Point defects in crystals that contain calcium and their defect formation energy and maximum shift of a host atom

The table below lists defect formation energy and maximum shift of a host atom for 13 point defects in crystals that contain calcium. All values are calculated, using SevenNet-l3i5 in SevenNet 0.13.0.

| crystal | crystal structure | defect | defect formation energy (eV) | max. shift of a host atom (Å) |
|---|---|---|---|---|
| CaMgO2 | R-3m | O vacancy, cell of 27 atoms | 7.280 | 0.0 |
| CaAl2 | cubic Laves | Al vacancy, cell of 23 atoms | 1.009 | 0.0 |
| Ca3Ag3AsP2 | P-6 | P vacancy (next to 3 Ag and 6 Ca), cell of 26 atoms | 2.387 | 0.1 |
| Ca2ZnN2 | I4/mmm | Zn-on-Ca antisite, cell of 25 atoms | 2.834 | 0.1 |
| CaCo2As2 | I4/mmm | Co vacancy, cell of 24 atoms | 0.258 | 0.1 |
| CaCuO2 | P4/mmm | Ca vacancy, cell of 31 atoms | 6.730 | 0.1 |
| RbCaF3 | cubic perovskite | F vacancy, cell of 39 atoms | 4.773 | 0.2 |
| Ca6SeSO4 | P-3m1 | O vacancy (site 2 of 2), cell of 35 atoms | 6.985 | 0.2 |
| CaPd3O4 | Pm-3n | O vacancy, cell of 31 atoms | 2.170 | 0.2 |
| CaSe | rock salt | Li interstitial, cell of 33 atoms | -0.161 | 0.2 |
| CaAlF5 | C2/c | Al vacancy, cell of 27 atoms | 16.208 | 0.8 |
| CaH2 | Pnma | O interstitial, cell of 49 atoms | -3.419 | 1.0 |
| CaH2O2 | – | O vacancy, sheet, cell of 34 atoms | 4.210 | 1.0 |

I looked for a relation between defect formation energy and maximum shift of a host atom. In this table there isn't a clear one. Of all these crystals, the Al vacancy in CaAlF5 has the highest defect formation energy and the O interstitial in CaH2 the lowest. The values are 16.208 eV and -3.419 eV. All defects here are neutral, and the energies refer to exchange of atoms with the pure elements.